Below are the Debye temperature, lattice parameter a and bulk modulus of 7 crystals of space group P31m that contain carbon. All values come from calculations with PET-MAD-S 1.6 in UPET.

| crystal | elastic Debye temperature (K) | a (Å) | bulk modulus (GPa) |
|---|---|---|---|
| Ta4CN | 402.3 | 5.3570 | 253.7 |
| TaNbC | 421.8 | 5.4086 | 240.3 |
| HfSn5C6 | 422.2 | 6.1962 | 136.1 |
| Si6Ge5C | 489.9 | 6.5066 | 93.4 |
| Si2SnC | 502.1 | 6.2367 | 111.6 |
| Zr3Hf3C5N | 524.2 | 5.6771 | 210.3 |
| Zr3Hf3CN5 | 573.3 | 5.4592 | 239.6 |

Here the lattice parameter a and the bulk modulus rank the crystals in opposite directions, with no crystal out of place. Among the crystals, 3 contain nitrogen. Their mean bulk modulus is 234.5 GPa, while the other crystals have a mean of 145.3 GPa.